### Volume per atom and density of crystals of two elements

We ran RPBE+D3(BJ) calculations in the unnamed plane-wave code for 12 crystals of two elements. The table shows the resulting volume per atom and density.

| crystal | volume per atom (Å³) | density (g/cm³) |
|---|---|---|
| HgSe (zinc blende) | 26.91 | 8.6 |
| GaSb (zinc blende) | 25.67 | 6.2 |
| InP (zinc blende) | 23.30 | 5.2 |
| AuW (zinc blende) | 21.35 | 14.8 |
| MgS (zinc blende) | 20.63 | 2.3 |
| TaRu (P4/mmm) | 13.86 | 16.9 |
| MnPt (P4/mmm) | 12.90 | 16.1 |
| FePt (P4/mmm) | 12.33 | 16.9 |
| BP (zinc blende) | 10.60 | 3.3 |
| AlNi (CsCl type) | 10.38 | 6.9 |
| TaC (rock salt) | 10.02 | 16.0 |
| BN (wurtzite) | 5.75 | 3.6 |

Knowing the density of a crystal here does not tell much about its volume per atom. The density follows from two numbers: the mean atomic mass and the volume per atom. Divide the first by the second. With u and Å³, multiply by 1.6605 for g/cm³.